How point defects in crystals that contain sulfur compare in maximum shift of a host atom, maximum gap near the Fermi level and outward shift of the neighbours

For 8 point defects in crystals that contain sulfur, we calculated the maximum shift of a host atom, maximum gap near the Fermi level and outward shift of the neighbours. The calculations used rev-vdW-DF2 and were carried out in CP2K 2026.2.

| crystal | crystal structure | defect | max. shift of a host atom (Å) | max. gap near the Fermi level (eV) | mean outward shift of neighbours (Å) |
|---|---|---|---|---|---|
| PtSnS4 | P2/m | S-on-Pt antisite, −2.25% biaxial strain in the (001) plane, cell of 24 atoms | 0.6 | 0.67 | 0.192 |
| WMoSe3S | P3m1 | Se-on-W antisite, cell of 24 atoms | 0.2 | 0.41 | 0.095 |
| W2Mo2SeS7 | Pm | S-on-Mo antisite (next to 6 S), cell of 24 atoms | 0.1 | 0.45 | 0.033 |
| HfSnS4 | P3m1 | Sn vacancy, cell of 23 atoms | 1.1 | 0.69 | −0.030 |
| In2SeS | R3m | S-on-Se antisite, cell of 28 atoms | 0.0 | 0.36 | −0.035 |
| WMoS4 | P-6m2 | S vacancy (next to 3 W), cell of 23 atoms | 0.1 | 0.48 | −0.044 |
| Ge2TeS | R3m | Ge-on-Te antisite, cell of 28 atoms | 0.3 | 0.61 | −0.224 |
| K2Sb4S7 | C2/c | S vacancy (site 1 of 4), cell of 25 atoms | 0.4 | 0.83 | −0.305 |

At the top of the maximum gap near the Fermi level scale sits the S vacancy in K2Sb4S7, with 0.83 eV. At the bottom sits the S-on-Se antisite in In2SeS, with 0.36 eV. The maximum gap near the Fermi level and the maximum shift of a host atom mostly move together. A larger maximum gap near the Fermi level usually comes with a larger maximum shift of a host atom. The tendency does not hold for the S vacancy in WMoS4 and the Se-on-W antisite in WMoSe3S. Of the two, the S vacancy in WMoS4 has the larger maximum gap near the Fermi level, at 0.48 eV compared with 0.41 eV. But its maximum shift of a host atom of 0.1 Å is smaller than the 0.2 Å of the Se-on-W antisite in WMoSe3S. On average, the maximum gap near the Fermi level is 0.41 eV for the 3 crystals that contain selenium. For the rest, it is 0.66 eV.